The table lists the elastic constant C13 and elastic constant C44 of 17 crystals of four elements, calculated with MACE-MPA-0 in MACE 0.3.16. Unlike the other columns, the mean atomic mass follows directly from the formula.

| crystal | structure | mean atomic mass (u) | C13 (GPa) | C44 (GPa) |
|---|---|---|---|---|
| NbMoSiC | P3m1 | 57.2 | 180.79 | 80.3 |
| HfNbCr2N2 | P4mm | 67.2 | 159.01 | 96.2 |
| ZrHfW2N4 | P-6m2 | 86.7 | 145.63 | 78.0 |
| ZrNbSi2O8 | I-4m2 | 30.7 | 139.09 | 89.2 |
| La3TiAl2O9 | P4/mmm | 44.2 | 136.76 | 117.1 |
| La3Al2RuO9 | P4/mmm | 47.7 | 135.20 | 65.3 |
| CuAgIrMo | P3m1 | 114.9 | 90.55 | 35.6 |
| K2TaVO6 | P4/mmm | 40.6 | 80.67 | 98.8 |
| YVNi2Sn2 | R3m | 82.4 | 66.98 | 34.9 |
| BaNi2AsP | P4mm | 72.1 | 62.38 | 41.5 |
| Mn2CdFe4Pb | R-3m | 81.6 | 60.49 | 27.0 |
| Sc2Zr2GaIn | P-6m2 | 76.2 | 41.46 | 54.6 |
| Mg3Si2GeP6 | P31m | 32.3 | 36.18 | 15.6 |
| Zn5TeSeS3 | R3m | 63.0 | 33.82 | 20.1 |
| AlGa2SbAs2 | P3m1 | 73.0 | 30.75 | 24.1 |
| KLi2PS4 | I-42m | 26.5 | 19.25 | 15.3 |
| Ca2SnPBr3 | P4/mmm | 67.1 | 14.24 | 9.3 |

Broadly, a higher elastic constant C44 goes with a higher elastic constant C13 in this set. La3TiAl2O9 runs against this trend: its elastic constant C44 is higher than that of NbMoSiC (117.1 GPa against 80.3 GPa), yet its elastic constant C13, at 136.76 GPa, is lower than the 180.79 GPa of NbMoSiC. A further case is K2TaVO6 against ZrHfW2N4. With 98.8 GPa, K2TaVO6 has the higher elastic constant C44 (against 78.0 GPa), but its elastic constant C13 is lower, at 80.67 GPa compared with 145.63 GPa. Of all entries, La3TiAl2O9 has the highest elastic constant C44, at 117.1 GPa, and Ca2SnPBr3 the lowest, at 9.3 GPa.